The table below lists the Poisson's ratio, minimum optical phonon frequency and shear modulus of 10 crystals that contain titanium, calculated with PBEsol in VASP. The column for mean atomic mass requires no calculation of the kind described above. It is determined by the formula.

```
crystal	Poisson's ratio	min. optical phonon at Γ (cm⁻¹)	mean atomic mass (u)	shear modulus (GPa)
TiNb2C3 (P-3m1)	0.213	134.98	44.95	214
TiSi (Pnma)	0.223	170.83	37.98	106
SrLaTiAlO6 (F-43m)	0.242	-134.19	39.74	121
ZrTiNbN3 (I4mm)	0.265	155.80	45.67	159
Ti2NCl (P-3m1)	0.276	101.14	36.30	73
TiTaSi (P-62m)	0.280	101.45	85.63	99
TiAlRu2 (P4/mmm)	0.300	159.07	69.25	105
ZrTiCo2Bi2 (P-4m2)	0.300	72.30	112.49	62
Ti2AlCu (Pmmm)	0.308	158.30	46.57	56
Ti2Fe (I4/mcm)	0.430	133.61	50.53	23
```

The Poisson's ratio ranges from 0.213 for TiNb2C3 to 0.430 for Ti2Fe. There is a general tendency for the shear modulus to be lower in crystals whose Poisson's ratio is higher.

ZrTiNbN3 and TiSi run against this tendency. ZrTiNbN3 has the higher Poisson's ratio of the two (0.265 against 0.223), yet its shear modulus is higher (159 GPa against 106 GPa). The same departure is seen for TiAlRu2 relative to Ti2NCl. Although TiAlRu2 has the higher Poisson's ratio (0.300 against 0.276 for Ti2NCl), its shear modulus, 105 GPa, is higher than that of Ti2NCl, which is 73 GPa.

For clarity: imaginary phonon frequencies are recorded in the table as negative numbers. A structure with such frequencies is not stable in the form considered. It should be recorded that these results do not show which of the crystals can actually be prepared. Some are known only from calculation.